For 12 crystals that contain copper, the Fermi velocity and density were calculated at the rev-vdW-DF2 level in CP2K 2026.2. The results are tabulated below.

| crystal | mean Fermi velocity (×10⁵ m/s) | density (g/cm³) |
|---|---|---|
| Cu2AgSn (F-43m) | 11.22 | 8.728 |
| Cu2AgSn (P-6m2) | 9.17 | 7.891 |
| Cu2AgSb (F-43m) | 6.43 | 8.486 |
| CuAu2Sn (Heusler) | 8.83 | 12.967 |
| InCu2Ag (F-43m) | 12.78 | 9.045 |
| Ti2AlCu (Pmmm) | 3.14 | 5.113 |
| CuAg2Sn (Heusler) | 11.41 | 9.062 |
| CuRh2Sn (Heusler) | 4.92 | 10.605 |
| NiCuRu (Imm2) | 2.02 | 10.121 |
| ScCu (CsCl type) | 4.89 | 5.316 |
| TiCu (P4/nmm) | 3.74 | 6.484 |
| Nb2CuRu (P4/mmm) | 3.35 | 9.370 |

The upper end of the Fermi velocity range was 12.78 ×10⁵ m/s, for InCu2Ag. The lower end was 2.02 ×10⁵ m/s, for NiCuRu. The Fermi velocity and the density appeared unrelated for this set.

Averaged over the 5 crystals that contain silver, the Fermi velocity was 10.20 ×10⁵ m/s. For the rest it was 4.41 ×10⁵ m/s. A pair with almost equal Fermi velocity but distinct density was CuRh2Sn and ScCu: 4.92 ×10⁵ m/s and 4.89 ×10⁵ m/s, against 10.605 g/cm³ and 5.316 g/cm³.